For 8 crystals of space group I-4, LDA calculations in CP2K yield the band gap, density and volume per atom shown in the table.

\begin{tabular}{lrrr}
\hline
crystal & band gap (eV) & density (g/cm³) & volume per atom (Å³) \\
\hline
In2HgTe4 & 0.51 & 6.61 & 33.8 \\
Cd2GeSnAs4 & 0.00 & 5.78 & 25.7 \\
Ga4BiSb2P & 0.00 & 6.06 & 26.1 \\
Si4GeC5 & 1.48 & 3.94 & 10.3 \\
BPS4 & 2.05 & 2.65 & 17.8 \\
MgSi2GeAs4 & 0.00 & 4.17 & 22.6 \\
GaInCu2Se4 & 0.00 & 5.83 & 22.4 \\
MgAlGaSe4 & 2.13 & 4.27 & 24.3 \\
\hline
\end{tabular}

In2HgTe4 tops the table in density with 6.61 g/cm³. BPS4 sits at the bottom with 2.65 g/cm³. In general, where the volume per atom is larger, the density is higher too. MgAlGaSe4 and GaInCu2Se4 go the other way. MgAlGaSe4 has the larger volume per atom, 24.3 Å³ against 22.4 Å³, and still its density is lower, 4.27 g/cm³ against 5.83 g/cm³. To obtain density, divide the mean atomic mass in u by the volume per atom in Å³, then multiply by 1.6605 to express it in g/cm³. The volume per atom hardly separates MgSi2GeAs4 (22.6 Å³) from GaInCu2Se4 (22.4 Å³), while the density does: 4.17 g/cm³ against 5.83 g/cm³. Measured band gaps are usually larger than those that LDA gives. These calculations do not establish that every crystal here can be made. Some exist only on paper.